The table gives calculated formation energy, band gap and mean nearest-neighbour distance for 19 crystals of space group Pmm2 that contain oxygen. The calculations were done in the unnamed code at the PBEsol level.

```
crystal     formation energy (eV/atom)  band gap (eV)  mean nearest-neighbour distance (Å)
Ba2LaTaO6                      -3.0352            2.9                               2.1304
Ca2TiSnO6                      -2.6846            2.8                               2.0073
Sr2ZrTiO6                      -3.2745            2.6                               2.0721
HfTiPb2O6                      -2.4667            2.3                               2.0364
ZrTiPb2O6                      -2.4459            2.3                               2.0323
ZrHfPb2O6                      -2.5403            2.1                               2.1299
ZrTi2Pb3O9                     -2.4230            2.1                               2.0167
LaNbPb2O6                      -2.2138            1.8                               2.0773
Zr4SO7                         -3.1570            1.7                               2.0744
SrHfTiSnO6                     -2.8698            1.5                               2.0282
HfTiSn2O6                      -2.4294            1.5                               1.9967
Hf2TiGeO8                      -2.8168            1.4                               1.9566
Sr2NbBiO6                      -2.4166            1.4                               2.0810
W3SeO12                        -1.6663            0.7                               1.7751
RuPbBi2O6                      -0.9136            0.0                               2.0639
HfTa3Se5O3                     -1.4297            0.0                               2.2047
Hf2TiTaO8                      -3.1332            0.0                               2.0112
TaSn2SbO6                      -1.5395            0.0                               2.0341
Ba2VMnO6                       -2.5626            0.0                               2.0496
```

HfTa3Se5O3 comes out with the largest mean nearest-neighbour distance in the table, 2.2047 Å, while W3SeO12 has the smallest, 1.7751 Å. In this table we could not see any clear relation between the mean nearest-neighbour distance and the band gap. If we only looked at the mean nearest-neighbour distance, ZrTiPb2O6 and TaSn2SbO6 would seem alike (2.0323 Å and 2.0341 Å), but the band gap separates them clearly (2.3 eV against 0.0 eV).